# Results for crystals of three elements: density and mean nearest-neighbour distance

We calculated density and mean nearest-neighbour distance for 15 crystals of three elements. The method was PET-OMat-S+D3(BJ) and the program was UPET. The results are collected in the table below. Unlike the other columns, the mean atomic mass was not computed. It is simply read off from the formula.

```
crystal	structure	mean atomic mass (u)	density (g/cm³)	mean nearest-neighbour distance (Å)
Hg4Te3Se	P3m1	158.02	7.8	2.7772
HgCdTe2	Pmn2_1	142.05	6.8	2.8283
CsPt2Se3	R-3m	126.66	7.6	2.6480
CsKSe3	Cm	81.78	4.0	2.8313
Hg3SO6	P3_121	72.98	8.0	1.8061
Hf3Ge3N8	P-6	61.82	7.0	1.9094
ZnHgF4	I4_1/amd	56.99	7.4	2.2639
GaInN2	P-4m2	53.14	6.5	2.0247
Zn2BrCl3	P3m1	52.84	3.9	2.5022
CoAgO2	P6_3/mmc	49.70	7.6	1.9591
ZnAl2S4	spinel	35.37	3.3	2.3426
ZrTiO4	I-4m2	33.85	4.3	1.9914
CaTiO3	P4mm	27.19	3.8	1.9804
MgSiO3	C2/m	20.08	3.6	1.7794
CdB2H8	P4_2nm	12.92	2.3	1.3018
```

Most crystals with a higher mean atomic mass also have a larger mean nearest-neighbour distance. This is a tendency, not a strict rule. Not every pair fits. Compare Hg3SO6 (mean atomic mass 72.98 u, mean nearest-neighbour distance 1.8061 Å) with ZnAl2S4 (mean atomic mass 35.37 u, mean nearest-neighbour distance 2.3426 Å). The mean atomic mass is higher for Hg3SO6, and yet the mean nearest-neighbour distance is smaller. Likewise, compare Hf3Ge3N8 with Zn2BrCl3. The mean atomic mass is higher for Hf3Ge3N8, at 61.82 u rather than 52.84 u. The mean nearest-neighbour distance does not follow this order. It is smaller for Hf3Ge3N8, 1.9094 Å against 2.5022 Å. The mean nearest-neighbour distance is largest for CsKSe3 (2.8313 Å) and smallest for CdB2H8 (1.3018 Å).